## Change in volume per atom, distance to the site's neighbours and substitution energy across rhodium-doped crystals

Below are calculated change in volume per atom, distance to the site's neighbours and substitution energy for 8 rhodium-doped crystals. Method: SevenNet-0, program: SevenNet 0.13.0.

```
crystal    crystal structure                      defect  change in volume (%)  mean distance to neighbours (Å)  substitution energy (eV)
GeO2                P4_2/mnm  Rh-doped, cell of 48 atoms                   0.9                            1.983                     3.554
ZnO                 wurtzite  Rh-doped, cell of 36 atoms                   0.5                            2.079                     2.928
Cu2ZnSnS4                I-4  Rh-doped, cell of 32 atoms                  -0.5                            2.323                     0.985
EuRu4P12                Im-3  Rh-doped, cell of 34 atoms                   0.1                            2.400                    -0.238
RuP2                    Pnnm  Rh-doped, cell of 24 atoms                   0.2                            2.403                    -0.271
FeCo2Si              Heusler  Rh-doped, cell of 32 atoms                   1.4                            2.516                    -0.174
Co                     Fd-3m  Rh-doped, cell of 24 atoms                   0.5                            2.745                    -0.214
CoSn2                 I4/mcm  Rh-doped, cell of 24 atoms                   1.3                            2.796                    -1.037
```

Crystals with a higher substitution energy mostly have a smaller distance to the site's neighbours, though not in every case. Rh-doped FeCo2Si and Rh-doped EuRu4P12 go against this. Rh-doped FeCo2Si has the higher substitution energy of the two (-0.174 eV against -0.238 eV), yet its distance to the site's neighbours is larger: 2.516 Å against 2.400 Å. Splitting the table: 3 crystals contain cobalt, and their mean substitution energy is -0.475 eV, against 1.392 eV for the remaining ones. All defects here are neutral. Their energies are for atoms exchanged with the pure elements.